The following table gives calculated density of states near the Fermi level and Fermi velocity for 10 crystals of two elements. The calculations used PBE and were carried out in PySCF. Structural relaxation was done separately, with PBEsol, ahead of the calculations reported here.

| crystal | DOS within 0.2 eV of the Fermi level (states/eV per atom) | mean Fermi velocity (×10⁵ m/s) |
|---|---|---|
| NbN (NiAs type) | 0.2 | 4.8 |
| WN (C2/m) | 0.2 | 5.9 |
| NbB (Cmcm) | 0.2 | 6.0 |
| ZnCu (CsCl type) | 0.2 | 13.8 |
| CoB (CsCl type) | 0.4 | 3.0 |
| ZnNi (CsCl type) | 0.6 | 4.5 |
| GdPt3 (Cu3Au type) | 0.7 | 4.1 |
| MoSi2 (fluorite) | 0.8 | 4.3 |
| YZn (CsCl type) | 1.1 | 2.9 |
| HfNb (CsCl type) | 1.9 | 4.4 |

The table shows an inverse tendency between Fermi velocity and density of states near the Fermi level. A higher Fermi velocity mostly comes with a lower density of states near the Fermi level. A counterexample: HfNb (Fermi velocity 4.4 ×10⁵ m/s, density of states near the Fermi level 1.9 states/eV per atom) and CoB (Fermi velocity 3.0 ×10⁵ m/s, density of states near the Fermi level 0.4 states/eV per atom). The Fermi velocity of HfNb is higher, yet its density of states near the Fermi level is higher.